Here are the calculated formation energy and band gap for 12 crystals that contain chlorine, obtained with PW91 in SIESTA 5.4.2.

```
crystal	structure	formation energy (eV/atom)	band gap (eV)
BaTiPCl	R3m	-1.2870	0.000
RbAgCl2	P-3m1	-1.3150	2.665
KAgCl2	P-3m1	-1.3267	2.755
Na5I2Cl3	C2/m	-1.7475	3.559
Na4AgCl5	Immm	-1.8031	2.793
CsAgCl2	P-3m1	-1.3258	2.726
Rb4AgCl5	Immm	-1.9213	2.881
CsHgCl3	cubic perovskite	-1.4744	0.000
Li4AgCl5	Immm	-1.7939	2.976
BaZrPCl	R3m	-1.4284	0.000
K4AgCl5	Immm	-1.9321	3.004
Hg2AsCl	R3m	-0.3347	0.000
```

Of the crystals in the table, Hg2AsCl has the highest formation energy, -0.3347 eV/atom, and K4AgCl5 the lowest formation energy, -1.9321 eV/atom. There is a tendency for the formation energy to be lower in crystals whose band gap is larger. Not every pair follows the tendency. Na5I2Cl3 has a larger band gap than Rb4AgCl5 (3.559 eV against 2.881 eV), yet its formation energy of -1.7475 eV/atom is higher than the -1.9213 eV/atom of Rb4AgCl5. With PW91, calculated band gaps usually come out smaller than measured ones.